Elastic constant C44, density and shear modulus of crystals that contain titanium: Calculated Values

This table covers 10 crystals that contain titanium. Their elastic constant C44, density and shear modulus come from SevenNet-l3i5 calculations run in SevenNet 0.13.0.

\begin{tabular}{lrrrr}
\hline
crystal & structure & C44 (GPa) & density (g/cm³) & shear modulus (GPa) \\
\hline
Ti5AlSiC3 & R3m & 83.23 & 4.25 & 87.21 \\
Hf2Ti2CN3 & R-3m & 161.42 & 9.65 & 143.93 \\
TiTaAl5Co & P4/mmm & 41.16 & 5.77 & 26.91 \\
TiMoN2 & P-3m1 & 59.20 & 7.04 & 84.28 \\
ScTi2BiO6 & R3 & 31.19 & 6.21 & 37.63 \\
TiAl2GaO6 & R3 & 84.34 & 4.62 & 91.29 \\
TiAl2Ni & P3m1 & 45.41 & 4.47 & 22.80 \\
TiAl3Ni3W & R3m & 38.46 & 7.55 & 46.33 \\
Y2TiAlO6 & P4/mmm & 60.23 & 5.26 & 76.04 \\
Ti3AlN4 & Pm-3m & 137.04 & 4.99 & 144.23 \\
\hline
\end{tabular}

Where the elastic constant C44 is higher, the shear modulus is usually higher too. Compare TiAl2Ni with ScTi2BiO6: the elastic constant C44 is 45.41 GPa against 31.19 GPa, while the shear modulus is 22.80 GPa against 37.63 GPa, so TiAl2Ni has the lower shear modulus despite the higher elastic constant C44. Averaged over the 3 crystals that contain nitrogen, the shear modulus is 124.15 GPa, against 55.46 GPa for the rest. At 144.23 GPa, the shear modulus of Ti3AlN4 is the highest in the set, and at 22.80 GPa, that of TiAl2Ni is the lowest.